The volume per atom, formation energy and density of 14 crystals of space group P6_3/mmc are listed below. They were computed with VASP, using PBEsol.

| crystal | volume per atom (Å³) | formation energy (eV/atom) | density (g/cm³) |
|---|---|---|---|
| Be2Os | 9.5 | -0.26 | 12.12 |
| LuN | 15.2 | -1.93 | 10.29 |
| CdAg2 | 18.7 | 0.05 | 9.69 |
| BiF3 | 12.8 | -2.42 | 8.63 |
| TiCo2 | 11.7 | -0.35 | 7.82 |
| TiCd2 | 19.4 | 0.14 | 7.78 |
| TiIn3C3 | 15.0 | 0.76 | 6.77 |
| LiCuSn | 16.4 | -0.25 | 6.39 |
| ZrAl2 | 17.3 | -0.55 | 4.63 |
| SrBrF | 22.3 | -3.12 | 4.63 |
| Li2MgPb | 22.1 | -0.25 | 4.62 |
| Na2MgPb | 28.3 | -0.16 | 4.07 |
| YP | 27.0 | -1.38 | 3.68 |
| Mg3Be | 18.3 | 0.24 | 1.86 |

The volume per atom and the density tend to move in opposite directions. Where the volume per atom is larger, the density is mostly lower. Compare CdAg2 with TiIn3C3. The volume per atom is larger for CdAg2 (18.7 Å³) than for TiIn3C3 (15.0 Å³). Still, the density of CdAg2 is higher, at 9.69 g/cm³ against 6.77 g/cm³. The atoms of CdAg2 are heavier on average than those of TiIn3C3, at 109.4 u against 61.2 u. This outweighs the larger volume per atom of CdAg2. So CdAg2 is the denser crystal.